This table collects volume per atom, bulk modulus, Poisson's ratio and density for 16 crystals of space group R3m, each calculated with r2SCAN+D3(BJ) in VASP.

| crystal | volume per atom (Å³) | bulk modulus (GPa) | Poisson's ratio | density (g/cm³) |
|---|---|---|---|---|
| AsP | 18.7 | 56.04 | 0.172 | 4.7 |
| WS2 | 18.0 | 62.85 | 0.217 | 7.6 |
| WSe2 | 20.6 | 53.20 | 0.217 | 9.2 |
| BiSb7 | 31.4 | 38.94 | 0.232 | 7.0 |
| BiSbTe3 | 33.8 | 30.68 | 0.234 | 7.0 |
| Ga2TeSe | 27.5 | 26.58 | 0.242 | 5.2 |
| BiSbSe3 | 28.0 | 34.96 | 0.243 | 6.7 |
| Al2TeSe | 28.0 | 26.92 | 0.243 | 3.9 |
| GaInSe2 | 27.0 | 32.06 | 0.243 | 5.3 |
| SeCO | 22.7 | 7.35 | 0.245 | 2.6 |
| AlSe | 24.9 | 30.72 | 0.247 | 3.5 |
| GaInS2 | 23.9 | 38.43 | 0.247 | 4.3 |
| BiSbS3 | 25.1 | 36.55 | 0.248 | 5.6 |
| TeCO | 27.0 | 7.95 | 0.248 | 3.2 |
| In2TeSe | 32.6 | 23.80 | 0.255 | 5.5 |
| InSe | 29.5 | 26.38 | 0.259 | 5.4 |

On the whole, Poisson's ratio runs against bulk modulus: where the bulk modulus is higher, the Poisson's ratio tends to be lower. BiSbS3 and Ga2TeSe go against this: BiSbS3 has the higher bulk modulus of the two (36.55 GPa against 26.58 GPa), yet its Poisson's ratio is higher, 0.248 against 0.242. Poisson's ratio ranges from 0.172 for AsP up to 0.259 for InSe.